For 6 crystals of space group P2/c, I calculated longitudinal speed of sound and mean nearest-neighbour distance with PET-MAD-S 1.6 in UPET 0.3.1, and the table collects them.

| crystal | longitudinal speed of sound (km/s) | mean nearest-neighbour distance (Å) |
|---|---|---|
| LaSiGe | 3.9 | 2.66 |
| AlAgTe2O8 | 5.5 | 1.91 |
| Mg3SbAs | 4.4 | 2.71 |
| CsSbSe2 | 2.0 | 2.82 |
| KSbSe2 | 2.5 | 2.76 |
| AuPdSn8 | 3.1 | 2.83 |

Crystals with a larger mean nearest-neighbour distance mostly have a lower longitudinal speed of sound, though not in every case. Against the tendency, Mg3SbAs and LaSiGe stand the other way round in longitudinal speed of sound: Mg3SbAs has the larger mean nearest-neighbour distance (2.71 Å vs. 2.66 Å), but a longitudinal speed of sound of 4.4 km/s, which is higher than 3.9 km/s. For CsSbSe2 the longitudinal speed of sound is 2.0 km/s, the lowest in the set, whereas AlAgTe2O8 reaches 5.5 km/s, the highest.